## Crystals with the rock-salt structure and their calculated lattice parameter a and band gap

Below are the lattice parameter a and band gap of 8 crystals with the rock-salt structure. They were calculated with PW91. The program was Quantum ESPRESSO 7.5. The column for mean atomic mass needs no calculation. It is taken from the chemical formula.

```
crystal   a (Å)  mean atomic mass (u)  band gap (eV)
RbI      7.4762                   106            3.8
KI       7.1717                    83            3.9
NaI      6.5306                    75            3.6
LiI      6.0171                    67            4.3
ScSb     5.8788                    83            0.0
YAs      5.8226                    82            0.0
YP       5.6673                    60            0.0
ScAs     5.4821                    60            0.0
```

Where the lattice parameter a is larger, the band gap is usually larger too. RbI and LiI go against this tendency. The lattice parameter a of RbI is larger, at 7.4762 Å against 6.0171 Å. Yet its band gap is smaller, at 3.8 eV against 4.3 eV. In the series LiI 4.3 eV, NaI 3.6 eV, KI 3.9 eV, RbI 3.8 eV, one element is replaced by the next one down its group. The band gap shows no steady trend along the series. PW91 usually gives band gaps that are smaller than those measured.